This file holds formation energy and band gap for 16 crystals of space group Cm that contain selenium. The values come from PBEsol calculations run in SIESTA. The column for mean atomic mass is taken from the formula. No calculation was needed for it.

```
crystal	formation energy (eV/atom)	mean atomic mass (u)	band gap (eV)
In2Sb2Te5Se	-0.213	119.01	0.000
CuGe4Te3Se2	-0.098	89.48	0.000
Cu2GeSe3	-0.084	72.77	0.000
Ge2Sn2Se3S5	-0.339	64.99	0.000
Hg4Te2SeS	-0.183	146.07	0.000
Ge2Sb2Te4Se	-0.091	108.68	0.000
Cd2Hg3Te4Se	-0.218	141.60	0.000
Zn2Sn2Te3Se	-0.249	103.74	0.000
Hg6Te3SeS2	-0.209	144.12	0.000
Mn2CuAsSe4	-0.114	70.53	0.359
Ge2Sn2Te3Se	-0.242	105.56	0.379
Sn4Se3S5	-0.446	72.67	0.431
Cd6Te3SeS2	-0.445	100.03	0.541
Cd3Pb9Te6SeS5	-0.473	133.62	0.577
Zn6Te3SeS2	-0.468	76.51	1.027
Zn5CdSe2S4	-0.666	60.46	1.447
```

The highest formation energy belongs to Cu2GeSe3 (-0.084 eV/atom). The lowest formation energy belongs to Zn5CdSe2S4 (-0.666 eV/atom). Sorting by formation energy roughly reverses the order by band gap. Crystals with a higher formation energy mostly have a smaller band gap. One exception is Mn2CuAsSe4. It has a higher formation energy than Ge2Sn2Se3S5 (-0.114 eV/atom against -0.339 eV/atom), but its band gap is larger (0.359 eV against 0.000 eV).

The calculations cannot tell whether each crystal can be made. Some of them are known only from calculations.